# Computed effective electron mass, energy above the bulk, layer spacing and band gap for sheets that contain tungsten

Using PBE+D3(BJ) in VASP 6.6.1, we computed the effective electron mass, energy above the bulk, layer spacing and band gap of 6 sheets that contain tungsten. The table summarizes what came out.

| crystal | form | electron mass (mₑ) | energy above the bulk (J/m²) | layer spacing (Å) | band gap (eV) |
|---|---|---|---|---|---|
| WSe2 | 4 layers | 0.49 | 0.6 | 6.4228 | 1.0 |
| W4Se7S | 2 layers | 0.67 | 0.6 | 6.3786 | 1.3 |
| W3MoTeS7 | 2 layers | 0.47 | 0.6 | 6.2638 | 1.1 |
| W3MoSe2S6 | 2 layers | 0.55 | 0.6 | 6.1496 | 1.1 |
| W3MoS8 | 2 layers | 0.75 | 0.6 | 6.0559 | 1.3 |
| WMoO4 | 2 layers | 0.43 | 0.5 | 5.0307 | 1.0 |

The largest effective electron mass in the table belongs to W3MoS8, and the smallest effective electron mass belongs to WMoO4. The table shows a positive tendency between effective electron mass and band gap. A larger effective electron mass mostly comes with a larger band gap. A counterexample: WSe2 (effective electron mass 0.49 mₑ, band gap 1.0 eV) and W3MoTeS7 (effective electron mass 0.47 mₑ, band gap 1.1 eV). The effective electron mass of WSe2 is larger, yet its band gap is smaller.